The table lists the band gap and density of 7 crystals that contain oxygen, as calculated at the PBE level with the unnamed code.

```
crystal,structure,band gap (eV),density (g/cm³)
Al2O3,Pmm2,3.68,3.44
CO2,P4_2/nmc,3.93,2.67
Zn5BiO,P3m1,0.00,7.56
CO2,Pn-3m,1.23,4.03
MgCd5O6,P4/mmm,0.00,7.25
Mg5CdO6,P4/mmm,1.41,4.35
Ba3O,Cu3Au type,0.00,5.37
```

A larger band gap is, in most cases, accompanied by a lower density. Not every pair fits. For Mg5CdO6 the band gap is 1.41 eV and the density is 4.35 g/cm³. For CO2 (Pn-3m) they are 1.23 eV and 4.03 g/cm³. The density of Mg5CdO6 is higher, although its band gap is larger. The volumes from PBE usually exceed the measured values slightly. The densities are therefore slightly too low.